Point defects in crystals that contain oxygen: change in volume per atom and distance to the site's neighbours

The table lists change in volume per atom and distance to the site's neighbours for 7 point defects in crystals that contain oxygen. All values are calculated with PBEsol in VASP 6.6.1.

```
crystal    crystal structure                                                              defect  change in volume (%)  mean distance to neighbours (Å)
Mg2ZnCdO4               Cmmm                        25% F, −2% biaxial strain in the (110) plane                  8.79                            2.266
ScAl3O6                P-3m1                                                            16.7% Sn                  6.31                            2.228
MnCr2O4               spinel                                          Bi-doped, cell of 28 atoms                  4.74                            2.188
TiO2                  P2_1/c                                          Zr-doped, cell of 24 atoms                  3.04                            2.107
ZnO                 P4_2/mnm                                          In-doped, cell of 32 atoms                  2.52                            2.090
NaClO3                P2_1/m                                          Br-doped, cell of 30 atoms                  1.52                            1.676
AlGaCu2O4              P-3m1  Zn-doped, −3% biaxial strain in the (0001) plane, cell of 32 atoms                  0.89                            1.948
```

Where distance to the site's neighbours is larger, change in volume per atom is mostly larger as well. For Zn-doped AlGaCu2O4 the distance to the site's neighbours is larger than for Br-doped NaClO3 (1.948 Å, 1.676 Å), but the change in volume per atom is smaller (0.89 %, 1.52 %). Change in volume per atom ranges from 0.89 % for Zn-doped AlGaCu2O4 to 8.79 % for Mg2ZnCdO4 with 25% F.